Crystals that contain aluminium compared by elastic constant C33, elastic constant C44 and effective hole mass

Calculated values of elastic constant C33, elastic constant C44 and effective hole mass for 11 crystals that contain aluminium are collected in the table. The calculations used LDA in CP2K.

| crystal | structure | C33 (GPa) | C44 (GPa) | hole mass (mₑ) |
|---|---|---|---|---|
| YAlN2 | R-3m | 439.2 | 112 | 0.46 |
| AlGa2P3 | I-4m2 | 139.1 | 68 | 0.25 |
| GaAlP2 | P-4m2 | 137.4 | 67 | 0.26 |
| AlBP2 | R3m | 291.0 | 65 | 0.34 |
| Al2GaAs2P | I-4m2 | 119.3 | 59 | 0.23 |
| Al3As2P | I-4m2 | 118.9 | 58 | 0.27 |
| AlGa2As3 | I-4m2 | 114.8 | 57 | 0.13 |
| Al2InP3 | I-4m2 | 118.6 | 56 | 0.28 |
| AlInAsP | P3m1 | 148.6 | 29 | 0.17 |
| Al4Sb3As | P3m1 | 126.3 | 27 | 0.23 |
| InAlSb2 | P3m1 | 105.6 | 21 | 0.10 |

With 0.46 mₑ, YAlN2 has the largest effective hole mass in the table, while InAlSb2 has the smallest, 0.10 mₑ. On the whole, the crystals with a higher elastic constant C44 are also those with a larger effective hole mass, with some exceptions. Against the trend, the effective hole mass of AlGa2P3 (0.25 mₑ) is smaller than that of Al2InP3 (0.28 mₑ), even though the elastic constant C44 of AlGa2P3 is higher, 68 GPa against 56 GPa. A clear contrast appears between AlGa2As3 and Al2InP3: nearly equal in elastic constant C44 (57 GPa, 56 GPa), they differ in effective hole mass (0.13 mₑ, 0.28 mₑ). For the 3 crystals that contain indium, the mean effective hole mass comes to 0.18 mₑ. The other crystals give a mean of 0.27 mₑ.